## Lattice parameter a and density in crystals of space group I4/mcm that contain oxygen

We use UPET 0.3.1 to calculate, with PET-OMAD-S, the lattice parameter a and density of 13 crystals of space group I4/mcm that contain oxygen. The table collects the results. We obtain the mean atomic mass from the formula alone, not from the calculations.

```
crystal  a (Å)  mean atomic mass (u)  density (g/cm³)
SrBiNO2  5.896                 68.52            7.690
BaZrO3   5.907                 55.31            6.284
SrHfO3   5.705                 62.82            7.769
PbTiO3   5.540                 60.61            8.357
ScAlO3   5.110                 23.99            4.264
TiZnO3   5.301                 32.25            5.192
BaPbO3   6.003                 78.51            8.271
SrZrO3   5.734                 45.37            5.507
LaAlO3   5.363                 42.78            6.473
CaTiO3   5.336                 27.19            4.090
SrSnO3   5.663                 50.87            6.397
CdTiO3   5.363                 41.65            6.304
SrTiO3   5.486                 36.70            5.187
```

Crystals with a larger lattice parameter a mostly have a higher mean atomic mass as well. The tendency fails for SrZrO3 against PbTiO3: the lattice parameter a of SrZrO3 is larger (5.734 Å versus 5.540 Å), and still its mean atomic mass is lower (45.37 u versus 60.61 u).

Compare also BaZrO3 and SrHfO3: the lattice parameter a is 5.907 Å for BaZrO3 and 5.705 Å for SrHfO3, so BaZrO3 has the larger lattice parameter a. The mean atomic mass, however, is lower for BaZrO3 (55.31 u) than for SrHfO3 (62.82 u). BaPbO3 has the largest lattice parameter a in the table, 6.003 Å, and ScAlO3 has the smallest lattice parameter a, 5.110 Å. No steady trend in the lattice parameter a appears down the group: SrTiO3 5.486 Å, SrZrO3 5.734 Å, SrHfO3 5.705 Å.